## Crystals of space group P4mm that contain chlorine: lattice parameter a, electronic permittivity and minimum direct gap

Below are 6 crystals of space group P4mm that contain chlorine. For each one, the table gives lattice parameter a, electronic permittivity and minimum direct gap. The values come from PBEsol calculations in VASP 6.6.1.

```
crystal      a (Å)  electronic relative permittivity  minimum direct gap (eV)
NaInBrCl    3.6510                              4.94                     2.41
Sr2H2BrCl   4.1124                              3.90                     3.67
CsKHCl      4.3632                              2.64                     3.19
CsTlICl     4.8374                              3.84                     2.46
Cs2LiAgCl4  4.9097                              3.04                     3.30
CsRbICl     4.9904                              2.60                     4.10
```

Crystals with a higher electronic permittivity mostly have a smaller lattice parameter a. Compare CsTlICl with CsKHCl. CsTlICl has the higher electronic permittivity: 3.84 against 2.64. Its lattice parameter a is larger, though: 4.8374 Å against 4.3632 Å.